The table below lists band gap and c/a ratio for 7 crystals that contain beryllium, calculated with PBEsol in the unnamed plane-wave code.

\begin{tabular}{lrr}
\hline
crystal & band gap (eV) & c/a \\
\hline
Be12Mo (I4/mmm) & 0.0 & 0.582 \\
TiBe12 (P6/mmm) & 0.0 & 1.732 \\
BeS (P6\_422) & 2.5 & 2.262 \\
Be3N2 (P6\_3/mmc) & 3.2 & 3.422 \\
BeS (P4/nmm) & 3.4 & 1.628 \\
BeO (wurtzite) & 7.5 & 1.624 \\
BeF2 (rutile) & 8.9 & 0.601 \\
\hline
\end{tabular}

Band gap and c/a ratio do not appear to be connected in any clear way here.